# Calculated density of states near the Fermi level and density of crystals of four elements

Listed here are 12 crystals of four elements together with their density of states near the Fermi level and density, as calculated in VASP at the PBEsol level. Mean atomic masses are taken from the chemical formula rather than from the calculations.

<table>
<tr><th>crystal</th><th>DOS within 0.2 eV of the Fermi level (states/eV per atom)</th><th>density (g/cm³)</th><th>mean atomic mass (u)</th></tr>
<tr><td>Fe2CoCu3Pt2 (Pmm2)</td><td>0.710</td><td>12.7</td><td>93.93</td></tr>
<tr><td>YInPt2Sb (P4/nmm)</td><td>0.588</td><td>10.8</td><td>143.13</td></tr>
<tr><td>NaLiFe2As2 (P4mm)</td><td>0.557</td><td>5.0</td><td>48.58</td></tr>
<tr><td>TaNb3Si3Ge (Pm)</td><td>0.446</td><td>8.0</td><td>77.07</td></tr>
<tr><td>AlNiBi2O6 (R3)</td><td>0.328</td><td>8.9</td><td>59.96</td></tr>
<tr><td>Co2CuPtO4 (P2/m)</td><td>0.323</td><td>9.3</td><td>55.06</td></tr>
<tr><td>AlSbP2F2 (P2/m)</td><td>0.268</td><td>3.7</td><td>41.45</td></tr>
<tr><td>Sr2VSbO6 (P4/mmm)</td><td>0.242</td><td>5.9</td><td>44.39</td></tr>
<tr><td>PdPt5SiGe2 (Amm2)</td><td>0.212</td><td>15.6</td><td>139.46</td></tr>
<tr><td>Cd2SnTeS2 (Imm2)</td><td>0.193</td><td>6.3</td><td>89.21</td></tr>
<tr><td>Ga2In2Sb3N (R3m)</td><td>0.166</td><td>5.9</td><td>93.55</td></tr>
<tr><td>NaAuH2O2 (Pm)</td><td>0.112</td><td>6.5</td><td>42.33</td></tr>
</table>

On the whole, the density tends to be higher where the mean atomic mass is higher. Ga2In2Sb3N and Co2CuPtO4 run against this trend. The mean atomic mass of Ga2In2Sb3N is higher (93.55 u versus 55.06 u), while its density is lower (5.9 g/cm³ versus 9.3 g/cm³). Although the atoms of Ga2In2Sb3N are heavier, it is the less dense of the two, because they take up more room: 26.410 Å³ per atom against 9.866 Å³ for Co2CuPtO4. Density is mean atomic mass divided by volume per atom, so the larger volume more than offsets the extra mass.